# Gap between filled and empty levels, outward shift of the neighbours, maximum shift of a host atom and defect formation energy of point defects in crystals that contain tungsten

For 12 point defects in crystals that contain tungsten I computed the gap between filled and empty levels, outward shift of the neighbours, maximum shift of a host atom and defect formation energy with r2SCAN+D3(BJ) in VASP, and the results are collected in the table below.

| crystal | crystal structure | defect | gap between filled and empty levels (eV) | mean outward shift of neighbours (Å) | max. shift of a host atom (Å) | defect formation energy (eV) |
|---|---|---|---|---|---|---|
| W2SeS3 | R3m | W vacancy (next to 6 S), cell of 23 atoms | 0.00 | 0.028 | 0.10 | 6.521 |
| W2Mo2Se3S5 | P3m1 | W vacancy (next to 6 S), cell of 35 atoms | 0.00 | 0.033 | 0.31 | 5.825 |
| W3MoS8 | Pmm2 | W vacancy (site 2 of 3), cell of 23 atoms | 0.00 | 0.019 | 0.10 | 6.610 |
| W2Mo2Se7S | P3m1 | Se-on-W antisite (next to 6 Se), cell of 36 atoms | 0.00 | 0.135 | 0.18 | 5.120 |
| WMoSe3S | P3m1 | S-on-W antisite, cell of 24 atoms | 0.06 | 0.039 | 0.18 | 4.956 |
| WMo3Se2S6 | Cm | Mo vacancy (site 1 of 3), cell of 23 atoms | 0.10 | 0.026 | 0.46 | 6.049 |
| WMo3Se4S4 | P3m1 | S vacancy (site 2 of 4), cell of 35 atoms | 0.13 | 0.008 | 0.10 | 3.472 |
| WMoTeSe3 | P3m1 | Se vacancy (site 6 of 6), cell of 35 atoms | 0.31 | −0.127 | 0.14 | 3.347 |
| WSeS | P-6m2 | S vacancy (site 2 of 2), cell of 47 atoms | 0.40 | −0.041 | 0.04 | 3.825 |
| WMoS4 | Pmma | S vacancy (next to 1 Mo and 2 W), cell of 23 atoms | 0.43 | −0.034 | 0.05 | 3.502 |
| WMoSeS3 | P3m1 | Se-on-S antisite (site 3 of 3), cell of 24 atoms | 0.96 | 0.025 | 0.03 | 0.526 |
| W2Se3S | C2/m | Se-on-S antisite, cell of 24 atoms | 1.07 | 0.026 | 0.04 | 0.545 |

The gap between filled and empty levels and the defect formation energy broadly run against each other here: where the first is larger, the second is usually lower. This does not hold for the Mo vacancy in WMo3Se2S6 and the Se-on-W antisite in W2Mo2Se7S: the gap between filled and empty levels of the Mo vacancy in WMo3Se2S6 is larger (0.10 eV compared with 0.00 eV), but its defect formation energy is higher, 6.049 eV against 5.120 eV. The defect formation energy is highest for the W vacancy in W3MoS8, at 6.610 eV, and lowest for the Se-on-S antisite in WMoSeS3, at 0.526 eV. For all of these, the defects are neutral and the energies are referenced to atoms exchanged with the pure elements.